### Net spin moment per atom and density of states near the Fermi level of crystals of space group C2/m

This file holds net spin moment per atom and density of states near the Fermi level for 6 crystals of space group C2/m. The values come from PBEsol calculations run in VASP 6.6.1.

| crystal | net moment per atom (μB) | DOS within 0.2 eV of the Fermi level (states/eV per atom) |
|---|---|---|
| Ni7Pd | 0.594 | 1.6 |
| Fe3Pd | 2.075 | 1.0 |
| CoCuAg2 | 0.404 | 0.9 |
| CoCu4 | 0.277 | 0.7 |
| Al5FeCu4 | 0.075 | 0.4 |
| Zr2HfCrN4 | 0.123 | 0.3 |

Among these crystals, the density of states near the Fermi level of Ni7Pd is highest, at 1.6 states/eV per atom. The density of states near the Fermi level of Zr2HfCrN4 is lowest, at 0.3 states/eV per atom. The table shows a trend. Where the net spin moment per atom is larger, the density of states near the Fermi level is mostly higher. Fe3Pd is an exception. Its net spin moment per atom is larger than that of Ni7Pd (2.075 μB against 0.594 μB). Yet its density of states near the Fermi level is lower: 1.0 states/eV per atom against 1.6 states/eV per atom.